Using VASP 6.6.1 with PBEsol, we calculated the density, mean nearest-neighbour distance, net spin moment per atom and formation energy of 7 crystals that contain iron, and the results are collected in the table.

```
crystal	structure	density (g/cm³)	mean nearest-neighbour distance (Å)	net moment per atom (μB)	formation energy (eV/atom)
FeO	P4_2/mmc	6.1	1.89	1.0	-0.985
MnFe2PdB2	Cmm2	8.6	2.16	0.8	-0.217
GaFeBi2O6	R3	8.7	2.01	0.5	-1.430
Fe3Co8Pd	P2/m	9.4	2.44	1.7	0.036
MnAlFePt	F-43m	10.9	2.54	1.0	-0.424
MnFe2Ni2Pt3	Pmm2	14.1	2.57	1.5	-0.151
FeNi2Pt12	I4/m	19.5	2.69	0.4	-0.067
```

FeNi2Pt12 has the highest density in the table, at 19.5 g/cm³, and FeO the lowest, at 6.1 g/cm³. As a rule, though not always, the entries with a larger mean nearest-neighbour distance also show a higher density. MnFe2PdB2 and GaFeBi2O6 run against this tendency: MnFe2PdB2 has the larger mean nearest-neighbour distance of the two (2.16 Å against 2.01 Å), yet its density is lower (8.6 g/cm³ against 8.7 g/cm³).